The table below collects the density, transverse speed of sound and shear modulus for 7 crystals of space group I-42m, computed with PBEsol in VASP.

```
crystal	density (g/cm³)	transverse speed of sound (km/s)	shear modulus (GPa)
In4AsP3	4.992	2.5	30.8
In2CdSnP4	4.806	2.5	31.2
Ga4AsP3	4.483	3.4	50.7
Al4AsP3	2.720	4.0	44.1
CdAg2SnTe4	6.052	1.5	13.3
B4AsP3	3.641	6.5	153.8
MgZn2CdO4	5.368	2.5	33.4
```

- Broadly, crystals with a higher transverse speed of sound also have a higher shear modulus, though not every pair follows this.
- Not every pair fits. With 4.0 km/s, Al4AsP3 has a higher transverse speed of sound than Ga4AsP3 (3.4 km/s), and still its shear modulus of 44.1 GPa is lower than that of Ga4AsP3, 50.7 GPa.
- Of all the crystals here, B4AsP3 gives the highest shear modulus, 153.8 GPa, and CdAg2SnTe4 the lowest shear modulus, 13.3 GPa.
- Swap one element for the next one down its group, keep the rest, and the shear modulus neither rises nor falls all the way: B4AsP3 153.8 GPa, Al4AsP3 44.1 GPa, Ga4AsP3 50.7 GPa, In4AsP3 30.8 GPa.